We calculated the Fermi velocity, mean nearest-neighbour distance and density of 14 crystals that contain lithium. The method was rSCAN, and the program was VASP 6.6.1. The results are in the table. No calculation was needed for the mean atomic mass. The formula fixed it.

\begin{tabular}{lrrrr}
\hline
crystal & mean Fermi velocity (×10⁵ m/s) & mean nearest-neighbour distance (Å) & mean atomic mass (u) & density (g/cm³) \\
\hline
LiCoO2 (P4/mmm) & 3.945 & 1.881 & 24.5 & 5.0 \\
LiAl2Rh (Heusler) & 8.518 & 2.593 & 41.0 & 5.1 \\
LiAl2Pd (Heusler) & 11.199 & 2.624 & 41.8 & 5.0 \\
Li2GaRh (F-43m) & 8.116 & 2.576 & 46.6 & 5.9 \\
Li2GaPd (F-43m) & 9.044 & 2.619 & 47.5 & 5.7 \\
LiGa3 (Cu3Au type) & 13.343 & 2.828 & 54.0 & 5.6 \\
LiAl2Ir (Heusler) & 8.138 & 2.597 & 63.3 & 7.8 \\
Li2GaIr (F-43m) & 8.691 & 2.574 & 69.0 & 8.7 \\
Li2GaAu (F-43m) & 10.812 & 2.674 & 70.1 & 7.9 \\
LiInAg2 (Heusler) & 13.029 & 2.847 & 84.4 & 7.9 \\
LiIn2Rh (Heusler) & 9.489 & 2.802 & 84.9 & 8.3 \\
LiPb (CsCl type) & 14.588 & 3.073 & 107.1 & 8.0 \\
LiIn2Ir (Heusler) & 9.399 & 2.808 & 107.2 & 10.4 \\
LiIn2Pt (Heusler) & 11.806 & 2.837 & 107.9 & 10.2 \\
\hline
\end{tabular}

A higher Fermi velocity generally went with a larger mean nearest-neighbour distance. This was a tendency, not a strict rule. Compare LiAl2Pd with LiIn2Ir. The Fermi velocity of LiAl2Pd was 11.199 ×10⁵ m/s, that of LiIn2Ir was 9.399 ×10⁵ m/s. The mean nearest-neighbour distance came to 2.624 Å and 2.808 Å. So the mean nearest-neighbour distance of LiAl2Pd was smaller, against the tendency. The same happened with Li2GaIr and LiAl2Ir. Li2GaIr had a higher Fermi velocity (8.691 ×10⁵ m/s for Li2GaIr, 8.138 ×10⁵ m/s for LiAl2Ir). But its mean nearest-neighbour distance was smaller, at 2.574 Å compared with 2.597 Å. LiPb had the highest Fermi velocity in the table, 14.588 ×10⁵ m/s. LiCoO2 had the lowest, 3.945 ×10⁵ m/s.